Table of volume per atom and band gap for crystals that contain gallium

Calculations with r2SCAN in the unnamed code gave the volume per atom and band gap of the 16 crystals that contain gallium shown below.

| crystal | volume per atom (Å³) | band gap (eV) |
|---|---|---|
| LiGaO2 (Pna2_1) | 10.7 | 4.0 |
| GaI3O9 (P6_3) | 14.7 | 4.0 |
| ScAl3Ga2N6 (Cm) | 11.4 | 3.5 |
| Al10GaInAs12 (Amm2) | 23.3 | 1.7 |
| Al2Ga3InAs4P2 (Cm) | 22.8 | 1.4 |
| YScGaN3 (C2/c) | 12.0 | 1.4 |
| Ba2GaFe3O8 (P3) | 16.3 | 1.2 |
| AlGa4Sb3As2 (Cm) | 26.3 | 0.7 |
| Ga2GeTe (I-42d) | 26.5 | 0.7 |
| Ga2In3As5 (Imm2) | 26.1 | 0.2 |
| GaCu2Ag4Sn (Amm2) | 16.4 | 0.0 |
| Ti6AlGaC2 (P4/mmm) | 14.4 | 0.0 |
| Ga5InAs2N8 (P-42m) | 12.9 | 0.0 |
| La2AlGaNi8 (P-6m2) | 14.7 | 0.0 |
| GaIn3S4 (Cmmm) | 21.9 | 0.0 |
| LiAlGa (P6_3/mmc) | 17.0 | 0.0 |

At the two ends of the range in volume per atom stand Ga2GeTe, with 26.5 Å³, and LiGaO2, with 10.7 Å³. The volume per atom and the band gap show no evident connection here.